The density of states near the Fermi level and change in volume per atom of 20 cadmium-doped crystals appear in the table that follows. They come from calculations with HSE06, carried out in the unnamed plane-wave code.

```
crystal   crystal structure                      defect  DOS within 0.4 eV of the Fermi level (states/eV per atom)  change in volume (%)
Ca3InO                Pm-3m  Cd-doped, cell of 35 atoms                                                       0.32                -0.315
In2Pt          antifluorite  Cd-doped, cell of 24 atoms                                                       0.36                -0.011
TiAl                 P4/mmm  Cd-doped, cell of 32 atoms                                                       0.60                 0.919
AlPt3            Cu3Au type  Cd-doped, cell of 32 atoms                                                       0.52                 1.185
In2Ag                I4/mcm  Cd-doped, cell of 24 atoms                                                       0.35                 1.436
AlAs              NiAs type  Cd-doped, cell of 48 atoms                                                       0.21                 1.215
InPt7                 Fm-3m  Cd-doped, cell of 64 atoms                                                       0.91                -0.093
TiAlCu2             Heusler  Cd-doped, cell of 32 atoms                                                       0.31                 1.101
Ti3Au                 Pm-3n  Cd-doped, cell of 64 atoms                                                       0.61                 0.432
AlPd                  P2_13  Cd-doped, cell of 32 atoms                                                       0.26                 1.528
TiAu                 P4/nmm  Cd-doped, cell of 32 atoms                                                       0.36                 0.461
TaC               rock salt  Cd-doped, cell of 54 atoms                                                       0.23                 0.750
Ti2In5               P4/mbm  Cd-doped, cell of 28 atoms                                                       0.51                 0.060
Bi                     R-3m  Cd-doped, cell of 32 atoms                                                       0.22                -0.522
SrPdAs             P6_3/mmc  Cd-doped, cell of 24 atoms                                                       0.25                 1.367
ScInPdPt              F-43m  Cd-doped, cell of 32 atoms                                                       0.39                -0.110
Nb2GaC             P6_3/mmc  Cd-doped, cell of 32 atoms                                                       0.32                 1.223
GaMo2C             P6_3/mmc  Cd-doped, cell of 32 atoms                                                       0.42                 1.015
In3Pd2                P-3m1  Cd-doped, cell of 30 atoms                                                       0.24                 0.060
Sc6In2O               Fm-3m  Cd-doped, cell of 36 atoms                                                       0.82                -0.087
```

At one end of the range of changes in volume per atom stands Cd-doped AlPd, with 1.528 %. At the other end is Cd-doped Bi, with -0.522 %. Knowing the density of states near the Fermi level of a crystal in this table tells us little about its change in volume per atom. Splitting the table, the mean change in volume per atom is 1.190 % for the 5 crystals that contain aluminium and 0.378 % for the remaining ones.